Effective electron mass, effective hole mass and minimum direct gap of crystals that contain selenium

The table below gives calculated values of the effective electron mass, effective hole mass and minimum direct gap for 12 crystals that contain selenium. All calculations used r2SCAN+rVV10 as implemented in VASP. For the geometries, we relied on an earlier relaxation with r2SCAN+D3(BJ).

```
crystal      structure  electron mass (mₑ)  hole mass (mₑ)  minimum direct gap (eV)
WSe3            P4/ncc                0.35             1.5                      0.6
Hf2Se3S             Pm                0.49             0.3                      1.1
Mo4Se7S             Cm                0.63             0.9                      1.5
Sn3Se5S           P31m                0.34             1.1                      1.3
SiSe2             Ibam                0.67             1.3                      2.3
AuSbP2Se6           C2                0.70             0.8                      1.4
Mo2Se3S          P-3m1                0.64             1.0                      1.5
BiSb3Te2Se4         Cm                0.12             0.4                      0.7
ZrHf3Se3S5          Pm                0.51             0.3                      1.1
HfPtSe4           P2/m                0.33             0.4                      0.7
In4Se3S             Cm                0.13             0.3                      0.9
As2Se3            Pnma                0.29             0.8                      1.0
```

A larger minimum direct gap is, for most entries, accompanied by a larger effective electron mass. For In4Se3S and WSe3, the trend does not hold: the minimum direct gap is 0.9 eV for In4Se3S and 0.6 eV for WSe3, whereas the effective electron mass is 0.13 mₑ and 0.35 mₑ, respectively, so the effective electron mass of In4Se3S is smaller. SiSe2 shows the largest minimum direct gap in the set, 2.3 eV, and WSe3 the smallest, 0.6 eV.